Calculated mean nearest-neighbour distance, surface energy and minimum direct gap of films with (100) faces

Each row of the table below is one of 8 films with (100) faces. The columns give the mean nearest-neighbour distance, surface energy and minimum direct gap, which we calculated with HSE06 in VASP.

```
crystal          crystal structure    film  mean nearest-neighbour distance (Å)  surface energy (J/m²)  minimum direct gap (eV)
Al2AsP(100)                 Pmn2_1   5.9 Å                                 2.35                    0.9                     2.08
Ta2ZnO6(100)              P4_2/mnm   4.7 Å                                 1.87                    0.9                     5.09
TaNO(100)                   P2_1/c   9.8 Å                                 1.98                    1.4                     2.73
Ga2In3P5(100)                I-4m2   6.0 Å                                 2.45                    0.8                     1.52
CdAg2SiTe4(100)              I-42m   9.4 Å                                 2.59                    0.5                     1.22
InAlN2(100)                 Pna2_1   8.6 Å                                 1.89                    1.8                     2.28
SrZnAsF(100)                P4/nmm   6.1 Å                                 2.42                    0.8                     1.32
K2S3(100)                   Cmc2_1  14.3 Å                                 2.50                    0.2                     2.51
```

When we sorted the crystals by minimum direct gap, the mean nearest-neighbour distance mostly went the other way: where the minimum direct gap was larger, the mean nearest-neighbour distance was usually smaller. The trend did not hold for every pair. K2S3(100) had the larger minimum direct gap (2.51 eV against 2.08 eV), yet its mean nearest-neighbour distance (2.50 Å) was larger than that of Al2AsP(100) (2.35 Å). Looking down the minimum direct gap column, we found the largest value for Ta2ZnO6(100) (5.09 eV) and the smallest for CdAg2SiTe4(100) (1.22 eV).